Calculated product of resistivity and mean free path, mean nearest-neighbour distance, longitudinal speed of sound and Drude plasma energy of crystals that contain copper

Each row of the table is one of 17 crystals that contain copper. The columns give the product of resistivity and mean free path, mean nearest-neighbour distance, longitudinal speed of sound and Drude plasma energy from PBEsol calculations. The unnamed code was used for all of them.

```
crystal                resistivity × mean free path (×10⁻¹⁶ Ω m²)  mean nearest-neighbour distance (Å)  longitudinal speed of sound (km/s)  Drude plasma energy (eV)
AlCuAg (half-Heusler)                                       6.952                                2.525                               4.125                      9.20
CuPdSn2 (P-3m1)                                            10.256                                2.659                               4.142                      7.29
Al2CuAu (P3m1)                                             10.646                                2.598                               4.204                      6.81
Al2CuAg (P3m1)                                             11.135                                2.623                               4.875                      6.80
Cu2AgRu (P3m1)                                              7.013                                2.569                               5.016                      6.26
TiCu2Mo (Pmmm)                                              6.103                                2.581                               5.590                      6.20
Cu2RhIr (P3m1)                                              7.351                                2.568                               5.259                      5.83
Cu2AgRh (P4/mmm)                                            8.240                                2.578                               4.722                      5.74
NiCuRu2 (P3m1)                                              6.942                                2.516                               5.971                      5.56
Cu2PtW (P4/mmm)                                             6.830                                2.657                               4.210                      5.15
NbAlCuRh (P4mm)                                             9.778                                2.590                               6.065                      5.04
TiCu (Pmma)                                                 7.765                                2.607                               5.478                      4.86
AlCuRh2 (P4/mmm)                                            7.855                                2.552                               5.913                      4.79
TiCuW (P4/nmm)                                             11.200                                2.618                               5.297                      4.53
Ti2CuRu (P4mm)                                              9.761                                2.561                               5.880                      4.08
NbCuRhRu (P4mm)                                            14.768                                2.611                               5.840                      4.02
TiAlCu (I4mm)                                              12.443                                2.586                               6.421                      3.80
```

The longitudinal speed of sound is highest for TiAlCu (6.421 km/s). It is lowest for AlCuAg (4.125 km/s). A higher Drude plasma energy usually means a lower longitudinal speed of sound in this table. The link is a tendency, not an exact one. NiCuRu2 and TiCuW do not fit the tendency. NiCuRu2 has a higher Drude plasma energy (5.56 eV, against 4.53 eV for TiCuW). Its longitudinal speed of sound is higher all the same (5.971 km/s, against 5.297 km/s).